## Calculated longitudinal speed of sound, effective hole mass, bulk modulus and transverse speed of sound for crystals of three elements

I ran PBEsol calculations in VASP 6.6.1 for 8 crystals of three elements and collected their longitudinal speed of sound, effective hole mass, bulk modulus and transverse speed of sound in the table below.

```
crystal   structure  longitudinal speed of sound (km/s)  hole mass (mₑ)  bulk modulus (GPa)  transverse speed of sound (km/s)
LiBiTe2        R-3m                                3.00           0.920                  34                             1.732
GeSnO4       I4_1md                                7.08           1.354                 200                             3.812
KLiTe      P6_3/mmc                                3.47           0.542                  20                             2.103
AlGa2N3        Immm                                8.57           0.584                 243                             5.143
Ga2In3P5       Imm2                                5.21           0.154                  73                             2.911
Sc2C3N6        C2/m                                8.27           1.118                 125                             4.408
RbLi3I4       Pm-3m                                2.76           0.718                  17                             1.532
CsAu3O2       P-3m1                                1.46           0.468                  12                             0.700
```

Of all entries, AlGa2N3 comes out with the highest transverse speed of sound (5.143 km/s). The lowest transverse speed of sound is that of CsAu3O2, at 0.700 km/s. I checked the ranking: by transverse speed of sound and by longitudinal speed of sound the crystals come out in the same order, without a single exception. Averaged over the 3 crystals that contain lithium, the transverse speed of sound is 1.789 km/s. For the rest it is 3.395 km/s.